Calculations with SCAN in VASP provided the density and volume per atom of the 20 crystals of three elements listed here. Mean atomic masses are obtained from the chemical formula, not from the calculations.

| crystal | mean atomic mass (u) | density (g/cm³) | volume per atom (Å³) |
|---|---|---|---|
| AlB3N4 (P-43m) | 14.43 | 3.447 | 7.0 |
| SiGeO4 (P-42_1m) | 27.45 | 5.324 | 8.6 |
| LiZnN (half-Heusler) | 28.78 | 4.988 | 9.6 |
| YAlO3 (R-3c) | 32.78 | 5.421 | 10.0 |
| Ir3RuO8 (Cmmm) | 67.14 | 10.582 | 10.5 |
| ScInN2 (P4/mmm) | 46.95 | 6.479 | 12.0 |
| InAlN2 (P-4m2) | 42.45 | 5.539 | 12.7 |
| SiH2Se (P4/mmm) | 27.27 | 3.370 | 13.4 |
| LaScF6 (P2/m) | 37.23 | 4.202 | 14.7 |
| Sc3AlC (Pm-3m) | 34.77 | 3.163 | 18.3 |
| Si5Sn2C (P-42m) | 48.73 | 4.028 | 20.1 |
| Ca2SeO (P4/mmm) | 43.78 | 3.532 | 20.6 |
| InAuP2 (P-4m2) | 93.43 | 7.026 | 22.1 |
| SnSiO4 (F-43m) | 35.13 | 2.634 | 22.1 |
| Mg4Se3S (P-6m2) | 45.77 | 3.233 | 23.5 |
| SnSeS (Imma) | 76.58 | 5.027 | 25.3 |
| Sc2CdS4 (I-4) | 47.22 | 2.959 | 26.5 |
| HgZnTe2 (P3m1) | 130.29 | 6.978 | 31.0 |
| ZnCdTe2 (P3m1) | 108.25 | 5.721 | 31.4 |
| GeSnPb2 (P-4m2) | 151.44 | 7.214 | 34.9 |

The mean atomic mass and the volume per atom tend to rise together: a higher mean atomic mass usually comes with a larger volume per atom. Ir3RuO8 and SnSiO4 run against this tendency. The mean atomic mass is 67.14 u for Ir3RuO8 and 35.13 u for SnSiO4, but the volume per atom of Ir3RuO8, 10.5 Å³, is smaller than that of SnSiO4, 22.1 Å³.